## Table of crystals of three elements with their mean nearest-neighbour distance, maximum zone-centre phonon frequency without LO shift and minimum optical phonon frequency

Here we compare 7 crystals of three elements by their mean nearest-neighbour distance, maximum zone-centre phonon frequency without LO shift and minimum optical phonon frequency. All values come from calculations with BLYP+D3(BJ) in SIESTA 5.4.2.

| crystal | structure | mean nearest-neighbour distance (Å) | max. phonon at Γ, no LO shift (cm⁻¹) | min. optical phonon at Γ (cm⁻¹) |
|---|---|---|---|---|
| NaNO2 | Imm2 | 1.5807 | 1264 | 152 |
| KNaH2 | P4/mmm | 2.5667 | 915 | 84 |
| Ba2PI | R-3m | 3.3104 | 217 | 61 |
| Mg2PI | R-3m | 2.7207 | 320 | 38 |
| Ga4Se3S | R3m | 2.4560 | 325 | 32 |
| In2TeSe | P-6m2 | 2.7757 | 214 | 27 |
| Ag3PS4 | I-42m | 2.2635 | 472 | −35 |

The mean nearest-neighbour distance ranges from 1.5807 Å for NaNO2 to 3.3104 Å for Ba2PI. The maximum zone-centre phonon frequency without LO shift and the mean nearest-neighbour distance tend to move in opposite directions: a higher maximum zone-centre phonon frequency without LO shift usually comes with a smaller mean nearest-neighbour distance. KNaH2 runs against this tendency: its maximum zone-centre phonon frequency without LO shift is higher than that of Ga4Se3S (915 cm⁻¹ against 325 cm⁻¹), yet its mean nearest-neighbour distance is larger (2.5667 Å against 2.4560 Å). The table lists imaginary frequencies as negative numbers. Any such value shows that the structure, as given, is not stable.